Calculated surface energy and mean nearest-neighbour distance of films with (100) faces

Listed are 12 films with (100) faces with their surface energy and mean nearest-neighbour distance, as calculated by MACE-MPA-0 in MACE.

| crystal | crystal structure | film | surface energy (J/m²) | mean nearest-neighbour distance (Å) |
|---|---|---|---|---|
| CaLi2(100) | I4/mmm | 9.5 Å | 0.4 | 3.13 |
| In3SbTe2(100) | Immm | 4.3 Å | 0.2 | 2.91 |
| WMoSi4(100) | C2/m | 11.7 Å | 2.2 | 2.58 |
| PdGe(100) | Pnma | 5.9 Å | 1.2 | 2.53 |
| HfVNiSi2(100) | I-4m2 | 7.5 Å | 2.0 | 2.43 |
| FeNi4(100) | C2/m | 3.6 Å | 2.3 | 2.40 |
| CoNiCu(100) | I4mm | 3.7 Å | 2.1 | 2.38 |
| FeSeS(100) | Pmn2_1 | 3.5 Å | 0.8 | 2.17 |
| GeO2(100) | rutile | 13.3 Å | 0.9 | 1.88 |
| TiGeO4(100) | Pmn2_1 | 5.8 Å | 0.8 | 1.82 |
| Zn2AgBO4(100) | I-42m | 7.1 Å | 1.2 | 1.71 |
| CO2(100) | P4_12_12 | 8.2 Å | −0.6 | 1.31 |

No clear relation between the surface energy and the mean nearest-neighbour distance is found in this table. Among the 3 crystals that contain nickel, the surface energy averages 2.1 J/m², against 0.8 J/m² among the others. Values of the surface energy range from −0.6 J/m² for CO2(100) to 2.3 J/m² for FeNi4(100).